The numbers below are calculated, not measured. They give maximum lasting d-shell moment and maximum instantaneous d-shell moment for 15 crystals that contain zinc, from PBEsol+DMFT runs in w2dynamics. I didn't relax the structures with the method used here. They had been relaxed with PBEsol beforehand. The DMFT results are for the paramagnetic state at 600 K. The mean atomic mass is not a result of the runs. It comes from the formula.

| crystal | structure | max. lasting moment of a d shell (μB) | mean atomic mass (u) | max. instantaneous moment of a d shell (μB) |
|---|---|---|---|---|
| ZnNi3 | Cu3Au type | 0.23 | 60.4 | 1.0 |
| MnZnNiRh | Pmmm | 3.66 | 70.5 | 3.8 |
| V2Zn3Al3 | C222 | 1.16 | 47.4 | 2.3 |
| ZnCu3S4 | P-43m | 0.04 | 48.0 | 0.5 |
| V2Zn5Al | C222 | 2.55 | 57.0 | 3.1 |
| V2ZnAl5 | Cmmm | 0.39 | 37.8 | 1.9 |
| ZnFe2Co4Si | P4/mmm | 2.53 | 55.1 | 2.7 |
| MnZn4Sn | R3m | 3.29 | 72.5 | 3.4 |
| Mn3Zn12Fe | Im-3m | 2.20 | 62.8 | 2.7 |
| ZnCu3O4 | Pm-3m | 0.92 | 40.0 | 1.0 |
| VZn3 | Fmmm | 2.70 | 61.8 | 3.2 |
| VZnO3 | Cmcm | 1.01 | 32.9 | 1.6 |
| ZnCuS2 | P-4m2 | 0.04 | 48.3 | 0.5 |
| Zn6Mo | Fm-3m | 0.38 | 69.7 | 1.7 |
| La2MnZnO6 | R-3 | 2.95 | 49.4 | 3.2 |

Maximum instantaneous d-shell moment and maximum lasting d-shell moment tend to go together. Where the maximum instantaneous d-shell moment is larger, the maximum lasting d-shell moment is usually larger too. The trend breaks for V2ZnAl5 and VZnO3. Their maximum instantaneous d-shell moments are 1.9 μB and 1.6 μB, their maximum lasting d-shell moments 0.39 μB and 1.01 μB. So V2ZnAl5 has the larger maximum instantaneous d-shell moment but a smaller maximum lasting d-shell moment. Of these crystals, 4 contain manganese. Their mean maximum lasting d-shell moment is 3.03 μB, against 1.09 μB for the rest.